Results for crystals of space group Immm: bulk modulus and shear modulus

The table lists the bulk modulus and shear modulus of 11 crystals of space group Immm, calculated with HSE06 in the unnamed code.

```
crystal   bulk modulus (GPa)  shear modulus (GPa)
VPt2                   278.5                122.1
NbMo3                  261.1                114.6
HfTi2C3                261.0                197.5
Ni2Mo                  260.0                109.0
VNi2                   235.9                 90.3
Hf3TiO8                228.0                110.9
HfVSn2O8               225.6                107.0
Nb2CuSi2               198.2                113.1
La2TaN3O               194.7                104.4
Sr2MnO3                 96.7                 63.1
Mg3Te2Se                54.5                 36.1
```

The shear modulus and the bulk modulus tend to rise together: where the shear modulus is higher, the bulk modulus is usually higher. The tendency does not hold for Nb2CuSi2 and VNi2. With a shear modulus of 113.1 GPa against 90.3 GPa, Nb2CuSi2 still has a bulk modulus of 198.2 GPa, which is lower than the 235.9 GPa of VNi2. The 3 crystals that contain hafnium have a mean shear modulus of 138.5 GPa, the others one of 94.1 GPa. The highest shear modulus in the table belongs to HfTi2C3 (197.5 GPa), the lowest to Mg3Te2Se (36.1 GPa).